The following table covers 8 sheets that contain indium. Their ionisation energy and electron affinity are not measured values but results of r2SCAN+D3(BJ) calculations that I carried out with VASP 6.6.1. Before these calculations, I relaxed the crystal structures with PBE+D3(BJ).

| crystal | form | ionisation energy (eV) | electron affinity (eV) |
|---|---|---|---|
| In2S3 | 3 layers | 7.0 | 6.0 |
| InS | 3 layers | 6.2 | 4.7 |
| GaInSe2 | 2 layers | 6.0 | 4.5 |
| InBiSe3 | single layer | 6.0 | 5.1 |
| GaInS2 | 4 layers | 5.9 | 4.3 |
| InSe | 3 layers | 5.8 | 4.6 |
| In2TeSe | 2 layers | 5.7 | 4.5 |
| InTe | 2 layers | 5.3 | 4.0 |

At 7.0 eV, the ionisation energy of In2S3 is the highest in the set. The lowest ionisation energy belongs to InTe, with 5.3 eV. A larger electron affinity usually goes together with a higher ionisation energy in this table. Compared with GaInSe2, InSe has a larger electron affinity, 4.6 eV against 4.5 eV. Its ionisation energy, however, is lower: 5.8 eV for InSe and 6.0 eV for GaInSe2. Of the crystals in the table, 3 contain sulfur. Their mean ionisation energy is 6.4 eV, compared with 5.8 eV for the remaining ones.